Values of mean nearest-neighbour distance and density of states near the Fermi level for a set of films that contain sulfur

The table lists mean nearest-neighbour distance and density of states near the Fermi level for 10 films that contain sulfur. I calculated every value with PBEsol, running VASP.

| crystal | crystal structure | film | mean nearest-neighbour distance (Å) | DOS within 0.2 eV of the Fermi level (states/eV per atom) |
|---|---|---|---|---|
| MnCoS2(10-10) | P-3m1 | 5.7 Å | 2.2231 | 0.70 |
| CoNiS2(10-10) | P-3m1 | 11.6 Å | 2.2276 | 0.86 |
| VS(001) | Pnma | 5.7 Å | 2.2906 | 0.91 |
| Ti2GaSeS2(100) | C2 | 3.5 Å | 2.4399 | 0.77 |
| CeTiS2(11-20) | R-3m | 7.5 Å | 2.4664 | 2.15 |
| AgS(010) | C2/c | 8.5 Å | 2.4696 | 0.63 |
| Te5S2(0001) | – | 14 Å, S at the surface | 2.5785 | 0.31 |
| LuS(001) | rock salt | 15.9 Å | 2.5927 | 0.34 |
| Te3S2(100) | – | 11 Å, S at the surface | 2.7006 | 0.59 |
| LaS(001) | rock salt | 5.8 Å | 2.8731 | 0.44 |

In terms of density of states near the Fermi level, the range runs from 0.31 states/eV per atom for Te5S2(0001) up to 2.15 states/eV per atom for CeTiS2(11-20). There is a tendency for a larger mean nearest-neighbour distance to come with a lower density of states near the Fermi level. Against this, CeTiS2(11-20) has a larger mean nearest-neighbour distance than MnCoS2(10-10) (2.4664 Å against 2.2231 Å), while its density of states near the Fermi level is higher: 2.15 states/eV per atom against 0.70 states/eV per atom. For CeTiS2(11-20) and AgS(010), a similar mean nearest-neighbour distance (2.4664 Å, 2.4696 Å) goes with a clearly different density of states near the Fermi level (2.15 states/eV per atom, 0.63 states/eV per atom).